### A comparison of change in volume per atom and distance to the site's neighbours in point defects in crystals that contain hafnium

In the following table, 9 point defects in crystals that contain hafnium are compared by their change in volume per atom and distance to the site's neighbours. These values come from calculations with PBE+D3(BJ) in VASP.

```
crystal    crystal structure                      defect  change in volume (%)  mean distance to neighbours (Å)
HfSe2              CdI2 type                     12.5% P                 -3.55                           2.5481
ZrHf3Se8               P-3m1   P-doped, cell of 36 atoms                 -1.68                           2.5383
ZrHfSe3S3                 Pm   O-doped, cell of 32 atoms                 -0.37                           2.4644
Hf2SnTe6               P-3m1  In-doped, cell of 36 atoms                 -0.35                           2.9238
Hf3ReS8                P-6m2  In-doped, cell of 36 atoms                 -0.28                           2.6359
Hf2TeSe3                P3m1  Sb-doped, cell of 24 atoms                  0.06                           2.8871
Zr2HfSe6                C2/m  Bi-doped, cell of 36 atoms                  0.86                           2.8827
HfSnSe2S2               P3m1  Bi-doped, cell of 24 atoms                  1.61                           2.7641
ZrHfCl8                   P2  Te-doped, cell of 30 atoms                  1.87                           2.9283
```

- As a rough trend, the distance to the site's neighbours is larger for crystals whose change in volume per atom is larger.
- An exception is Bi-doped HfSnSe2S2: its change in volume per atom is larger than that of In-doped Hf2SnTe6 (1.61 % against -0.35 %), yet its distance to the site's neighbours is smaller (2.7641 Å against 2.9238 Å).
- Among these crystals, the change in volume per atom is largest for Te-doped ZrHfCl8 (1.87 %) and smallest for HfSe2 with 12.5% P (-3.55 %).